Calculated shear modulus, minimum optical phonon frequency and formation energy of crystals of space group C2/m that contain nitrogen

Here you will find 11 crystals of space group C2/m that contain nitrogen, each with its shear modulus, minimum optical phonon frequency and formation energy. None of these values are measured. They come from PET-MAD-S 1.6 calculations run in UPET.

```json
[
  {"crystal": "Sc4AlN5", "shear modulus (GPa)": 164.39, "min. optical phonon at Γ (cm⁻¹)": 212.2, "formation energy (eV/atom)": -2.02},
  {"crystal": "Sc2AlInN4", "shear modulus (GPa)": 137.96, "min. optical phonon at Γ (cm⁻¹)": 167.8, "formation energy (eV/atom)": -1.39},
  {"crystal": "YSc6InN8", "shear modulus (GPa)": 141.14, "min. optical phonon at Γ (cm⁻¹)": 127.5, "formation energy (eV/atom)": -1.88},
  {"crystal": "Y5InN6", "shear modulus (GPa)": 102.18, "min. optical phonon at Γ (cm⁻¹)": 100.8, "formation energy (eV/atom)": -1.67},
  {"crystal": "Ti2Nb3N5", "shear modulus (GPa)": 127.98, "min. optical phonon at Γ (cm⁻¹)": 80.0, "formation energy (eV/atom)": -1.50},
  {"crystal": "La2SeNF", "shear modulus (GPa)": 28.51, "min. optical phonon at Γ (cm⁻¹)": 61.3, "formation energy (eV/atom)": -2.74},
  {"crystal": "Hf2Ti6CN3", "shear modulus (GPa)": 102.02, "min. optical phonon at Γ (cm⁻¹)": 55.2, "formation energy (eV/atom)": -1.26},
  {"crystal": "La5SbN4", "shear modulus (GPa)": 39.35, "min. optical phonon at Γ (cm⁻¹)": 44.5, "formation energy (eV/atom)": -1.48},
  {"crystal": "Nb3CN2", "shear modulus (GPa)": 125.24, "min. optical phonon at Γ (cm⁻¹)": -89.0, "formation energy (eV/atom)": -1.03},
  {"crystal": "TaNb5N6", "shear modulus (GPa)": 113.03, "min. optical phonon at Γ (cm⁻¹)": -163.3, "formation energy (eV/atom)": -1.17},
  {"crystal": "Ga2In3N5", "shear modulus (GPa)": 99.38, "min. optical phonon at Γ (cm⁻¹)": -182.9, "formation energy (eV/atom)": 0.01}
]
```

The formation energy and the minimum optical phonon frequency mostly move in opposite directions: a higher formation energy usually comes with a lower minimum optical phonon frequency. Sc2AlInN4 and La2SeNF go against this tendency. Sc2AlInN4 has the higher formation energy of the two (-1.39 eV/atom against -2.74 eV/atom), yet its minimum optical phonon frequency (167.8 cm⁻¹) is higher than that of La2SeNF (61.3 cm⁻¹).

When a frequency in the phonon table is negative, read it as imaginary. This indicates that the crystal is not stable in the structure we computed.